## Films that contain oxygen: electron affinity and minimum direct gap

For 9 films that contain oxygen I computed the electron affinity and minimum direct gap with PBEsol+D3(BJ) in GPAW, and the results are collected in the table below. The geometries used here come from an earlier relaxation with r2SCAN.

```
crystal,crystal structure,film,electron affinity (eV),minimum direct gap (eV)
Al2O3(100),C2/m,11.5 Å,2.463,4.6
GeO2(100),rutile,6.6 Å,5.941,2.4
MgZnO2(001),I4_1/amd,10.6 Å,3.098,2.8
NaNO2(010),Imm2,5.4 Å,3.844,2.5
SiO2(0001),P3_221,9.1 Å,4.527,3.9
Cs2O(11-20),R-3m,18.6 Å,1.383,0.9
Na2Be2O3(001),P2_1/c,12.3 Å,1.546,3.1
NaIO4(001),I4_1/a,11.7 Å,5.765,2.4
SnSiO4(100),P-42_1m,9.1 Å,5.304,2.0
```

Looking at the electron affinity, the extremes are GeO2(100) at 5.941 eV and Cs2O(11-20) at 1.383 eV. In this table the minimum direct gap and the electron affinity show no clear relation to each other.